Listed here are mean nearest-neighbour distance and effective hole mass for 11 crystals that contain aluminium. The values were obtained from calculations with PBE in Quantum ESPRESSO.

```
crystal	mean nearest-neighbour distance (Å)	hole mass (mₑ)
AlBiO3 (R3m)	1.958	1.4
AlIn5P6 (Cm)	2.492	0.2
YAlN2 (P4/mmm)	2.295	0.2
ScAlGaInO6 (Cm)	1.881	1.9
AlGaIn2P4 (P-42m)	2.444	0.2
Ga3AlAs4 (P3m1)	2.483	0.1
LiAlO2 (P4_12_12)	1.819	2.6
Al2CdTe4 (spinel)	2.833	0.4
AlGa2As3 (I-4m2)	2.484	0.1
Al2GaInP4 (P-42m)	2.415	0.3
ScAl2GaN4 (Pm)	1.933	2.9
```

The crystals AlBiO3 and ScAl2GaN4 have nearly the same mean nearest-neighbour distance (1.958 Å and 1.933 Å) but clearly different values of effective hole mass (1.4 mₑ and 2.9 mₑ). Where the mean nearest-neighbour distance is larger, the effective hole mass is usually smaller. One exception is given by Al2CdTe4 and YAlN2, with values of mean nearest-neighbour distance of 2.833 Å and 2.295 Å and values of effective hole mass of 0.4 mₑ and 0.2 mₑ. Here the crystal with the larger mean nearest-neighbour distance, Al2CdTe4, has the larger effective hole mass. Averaged over the 3 crystals that contain oxygen, the effective hole mass is 2.0 mₑ. The remaining crystals average 0.6 mₑ.